For 11 point defects in crystals that contain silicon, gap between filled and empty levels and outward shift of the neighbours as calculated with PBEsol using GPAW 26.7.0.

```
crystal     crystal structure                                                                        defect  gap between filled and empty levels (eV)  mean outward shift of neighbours (Å)
SiGeO4                   Cmmm  Ge-on-Si antisite, −1.5% biaxial strain in the (001) plane, cell of 24 atoms                                     3.050                                   0.1
Na2Si2Se5                Cmcm                                    Si vacancy (site 1 of 2), cell of 35 atoms                                     1.145                                  -0.1
TiSiC2                   P3m1                    Si-on-C antisite (next to 3 Si and 1 Ti), cell of 36 atoms                                     0.419                                   0.3
SiGe2                    P3m1                             Ge-on-Si antisite (site 2 of 4), cell of 36 atoms                                     0.375                                   0.0
SiGe                       Pm                             Si-on-Ge antisite (site 3 of 4), cell of 32 atoms                                     0.274                                   0.0
Si3GeSn2N8                 Pm                                    Si vacancy (site 3 of 3), cell of 27 atoms                                     0.137                                   0.4
Si3Ge                    P3m1                                    Si vacancy (site 9 of 9), cell of 35 atoms                                     0.000                                  -0.6
Si3Ge7                    R3m                                    Si vacancy (site 3 of 3), cell of 39 atoms                                     0.000                                  -0.5
Si15Ge                   Amm2                                    Si vacancy (site 7 of 8), cell of 31 atoms                                     0.000                                  -0.2
Si5Ge7                     R3                                    Si vacancy (site 5 of 5), cell of 23 atoms                                     0.000                                  -0.3
SiGe3                    C2/m         Si vacancy, +0.8% biaxial strain in the (100) plane, cell of 31 atoms                                     0.000                                  -0.3
```

Mostly, a crystal with a larger gap between filled and empty levels also has a larger outward shift of the neighbours. For the Si vacancy in Na2Si2Se5 the gap between filled and empty levels is larger than for the Si vacancy in Si3GeSn2N8 (1.145 eV, 0.137 eV), but the outward shift of the neighbours is smaller (-0.1 Å, 0.4 Å).